**Calculated formation energy, density and volume per atom for crystals that contain silicon**

We used UPET with PET-MAD-S 1.6 to calculate the formation energy, density and volume per atom of 7 crystals that contain silicon, and the table summarizes what came out. Unlike the other columns, the mean atomic mass comes straight from the chemical formula and was not calculated.

```
crystal    structure  formation energy (eV/atom)  density (g/cm³)  mean atomic mass (u)  volume per atom (Å³)
Al3Pd4Si          R3                      -0.837             7.80                 66.84                  14.2
ZrSiGe2         P3m1                       0.293             4.34                 66.14                  25.3
Si2GeSn       P2_1/m                       0.096             4.24                 61.88                  24.3
Si2GeSn        P-6m2                       0.122             4.24                 61.88                  24.2
Zr5SiN8         R-3m                      -1.541             5.57                 42.59                  12.7
MgTi11Si8       P4/m                      -0.765             4.19                 38.78                  15.4
LiSi2N3       Cmc2_1                      -1.339             3.00                 17.52                   9.7
```

The volume per atom is largest for ZrSiGe2 (25.3 Å³) and smallest for LiSi2N3 (9.7 Å³). On the whole, crystals with a larger volume per atom also tend to have a higher formation energy, although the trend is not without exceptions. Si2GeSn (P2_1/m) and Si2GeSn (P-6m2) go against this tendency: with a volume per atom of 24.3 Å³, Si2GeSn (P2_1/m) exceeds Si2GeSn (P-6m2) (24.2 Å³) in this respect, yet its formation energy, 0.096 eV/atom, is lower than that of Si2GeSn (P-6m2), 0.122 eV/atom. The mean volume per atom is 24.6 Å³ among the 3 crystals that contain germanium and 13.0 Å³ among those that do not.